Listed below are 13 crystals that contain gallium with their shear modulus and mean nearest-neighbour distance, all calculated in UPET 0.3.1 with PET-OMAD-S.

| crystal | structure | shear modulus (GPa) | mean nearest-neighbour distance (Å) |
|---|---|---|---|
| YSc3GaN5 | Cm | 104.4 | 2.182 |
| GaB5As3N3 | Cm | 103.8 | 1.722 |
| AlGaAsN | P222_1 | 52.0 | 2.096 |
| YGaInN3 | Cm | 46.4 | 2.049 |
| Y7GaN8 | P-6m2 | 45.7 | 2.260 |
| Al6GaBAs8 | P-42m | 42.4 | 2.348 |
| AlGa2In3P6 | Cm | 34.9 | 2.403 |
| Al3Ga3Sb2As2P2 | Pm | 33.2 | 2.440 |
| Al3Ga5InSb3As6 | P31m | 30.5 | 2.495 |
| GaAl3As4 | Pm-3m | 28.5 | 2.629 |
| GaCu3N | Pm-3m | 26.9 | 2.121 |
| GaAlAs2 | P4/mmm | 26.6 | 2.636 |
| AlGa7Sb8 | P3m1 | 26.4 | 2.645 |

The highest shear modulus is found for YSc3GaN5 and the lowest for AlGa7Sb8, with 104.4 GPa and 26.4 GPa. In most cases, a crystal with a higher shear modulus has a smaller mean nearest-neighbour distance. AlGa2In3P6 runs against this: its shear modulus is higher than that of GaCu3N (34.9 GPa against 26.9 GPa), yet its mean nearest-neighbour distance is larger (2.403 Å against 2.121 Å). YSc3GaN5 and YGaInN3 form a further exception: YSc3GaN5 has the higher shear modulus (104.4 GPa against 46.4 GPa), yet its mean nearest-neighbour distance is larger than that of YGaInN3 (2.182 Å against 2.049 Å). The shear modulus hardly separates YSc3GaN5 from GaB5As3N3 (104.4 GPa against 103.8 GPa), while the mean nearest-neighbour distance does (2.182 Å against 1.722 Å). Averaged over the 6 crystals that contain nitrogen, the shear modulus is 63.2 GPa, against 31.8 GPa for the rest.